This memo covers 9 films that contain nitrogen. For each, electron affinity and minimum direct gap were calculated with rev-vdW-DF2, using CP2K. All geometries come from a prior relaxation with r2SCAN.

```json
[
  {"crystal": "Sc3AlN4(11-20)", "crystal structure": "R-3m", "film": "6.2 Å", "electron affinity (eV)": 2.8, "minimum direct gap (eV)": 1.44},
  {"crystal": "AlBN2(11-20)", "crystal structure": "R3m", "film": "5.7 Å", "electron affinity (eV)": 2.8, "minimum direct gap (eV)": 2.83},
  {"crystal": "Sc3In2N5(010)", "crystal structure": "Immm", "film": "6.8 Å", "electron affinity (eV)": 3.0, "minimum direct gap (eV)": 1.24},
  {"crystal": "MgSiN2(010)", "crystal structure": "Pna2_1", "film": "6.5 Å", "electron affinity (eV)": 3.0, "minimum direct gap (eV)": 2.97},
  {"crystal": "GaAlN2(010)", "crystal structure": "Cm", "film": "7.9 Å", "electron affinity (eV)": 3.7, "minimum direct gap (eV)": 2.16},
  {"crystal": "ScAl5N6(010)", "crystal structure": "C2/m", "film": "13.2 Å", "electron affinity (eV)": 3.8, "minimum direct gap (eV)": 0.99},
  {"crystal": "AlGa3PN3(010)", "crystal structure": "Cm", "film": "8.3 Å", "electron affinity (eV)": 4.1, "minimum direct gap (eV)": 1.19},
  {"crystal": "Ga2In2AsN3(11-20)", "crystal structure": "R3m", "film": "7.1 Å", "electron affinity (eV)": 4.8, "minimum direct gap (eV)": 0.39},
  {"crystal": "Sn3N4(0001)", "crystal structure": "P6_3/m", "film": "6.9 Å", "electron affinity (eV)": 5.7, "minimum direct gap (eV)": 0.30}
]
```

The trend is negative. Crystals whose electron affinity is larger usually show a smaller minimum direct gap. MgSiN2(010) and Sc3AlN4(11-20) do not fit. With 3.0 eV against 2.8 eV, MgSiN2(010) has the larger electron affinity. Its minimum direct gap, 2.97 eV, is nonetheless larger than that of Sc3AlN4(11-20), 1.44 eV.